Change in volume per atom and distance to the site's neighbours for a set of point defects in crystals that contain selenium

This table collects change in volume per atom and distance to the site's neighbours for 13 point defects in crystals that contain selenium, each calculated with PBEsol in VASP.

| crystal | crystal structure | defect | change in volume (%) | mean distance to neighbours (Å) |
|---|---|---|---|---|
| Cd3HgSeS3 | P3m1 | 16.7% In | 2.1 | 2.663 |
| Cd2SeS | P3m1 | 11.1% Cl | 1.9 | 2.795 |
| TeSe5 | P1 | 10% Sb | 0.5 | 2.726 |
| Se | P3_221 | Sb-doped, +1.6% biaxial strain in the (0001) plane, cell of 27 atoms | 0.4 | 2.671 |
| ZnHgSe2 | R3m | 25% Ga, −1% biaxial strain in the (0001) plane | -0.1 | 2.512 |
| Cd3Te2Se | Imm2 | 25% Sb | -0.7 | 2.756 |
| Zr2As3Se | P4mm | S-doped, cell of 24 atoms | -0.8 | 2.770 |
| Cd6Te2Se3S | P3m1 | 16.7% Ga | -1.0 | 2.585 |
| Sn3Te2Se | P-3m1 | P-doped, −0.75% biaxial strain in the (0001) plane, cell of 24 atoms | -1.2 | 2.858 |
| Ag2Se | P2_12_12_1 | S-doped, cell of 24 atoms | -1.2 | 2.590 |
| PtTeSe | P3m1 | P-doped, cell of 27 atoms | -1.5 | 2.403 |
| Cu2ZnSnSe4 | I-4 | Ru-doped, cell of 32 atoms | -2.4 | 2.369 |
| SnPb4Se5 | I4/mmm | 25% In | -2.5 | 2.978 |

The change in volume per atom is largest for Cd3HgSeS3 with 16.7% In and smallest for SnPb4Se5 with 25% In, at 2.1 % and -2.5 % respectively. In this table, distance to the site's neighbours and change in volume per atom show no clear relation. A mean change in volume per atom of -2.0 % holds for the 3 crystals that contain tin, against 0.0 % for the rest.